# Distance to the site's neighbours and substitution energy in point defects in crystals that contain arsenic, computed values

This table holds the distance to the site's neighbours and substitution energy of 11 point defects in crystals that contain arsenic. The numbers come from PET-OMat-S calculations run in UPET.

| crystal | crystal structure | defect | mean distance to neighbours (Å) | substitution energy (eV) |
|---|---|---|---|---|
| In4SbAsP2 | P-42m | Te-doped, cell of 32 atoms | 2.894 | -0.54 |
| SrAuAs | Cmcm | Te-doped, +3% biaxial strain in the (10-10) plane, cell of 24 atoms | 2.862 | -0.21 |
| Al4SbAs2P | R3m | Te-doped, cell of 32 atoms | 2.703 | -0.37 |
| AlGaSbAs | R3m | Se-doped, +2% biaxial strain in the (0001) plane, cell of 28 atoms | 2.671 | -0.08 |
| AlAs | zinc blende | Mg-doped, cell of 32 atoms | 2.595 | 0.51 |
| K2SnAs2S6 | P-3 | Cd-doped, cell of 33 atoms | 2.532 | 0.84 |
| Ga8SbAs7 | R3m | Zn-doped, cell of 48 atoms | 2.484 | 0.38 |
| CdGeAs2 | I-42d | Al-doped, cell of 40 atoms | 2.472 | -0.76 |
| Ga3AlAs4 | Pmm2 | Zn-doped, cell of 32 atoms | 2.469 | 0.68 |
| In6SbAs2P3 | P31m | Fe-doped, cell of 36 atoms | 2.431 | 1.37 |
| AlGaAsN | Pmm2 | C-doped, cell of 32 atoms | 2.021 | 1.76 |

As a rule, a higher substitution energy comes with a smaller distance to the site's neighbours. There may be exceptions. Compare Se-doped AlGaSbAs (substitution energy -0.08 eV, distance to the site's neighbours 2.671 Å) with Al-doped CdGeAs2 (substitution energy -0.76 eV, distance to the site's neighbours 2.472 Å). Se-doped AlGaSbAs has the higher substitution energy, yet the larger distance to the site's neighbours. Of all crystals in the table, C-doped AlGaAsN has the highest substitution energy (1.76 eV). Al-doped CdGeAs2 has the lowest substitution energy (-0.76 eV). Defect energies here refer to the pure elements as the source and sink of atoms. The defects are neutral.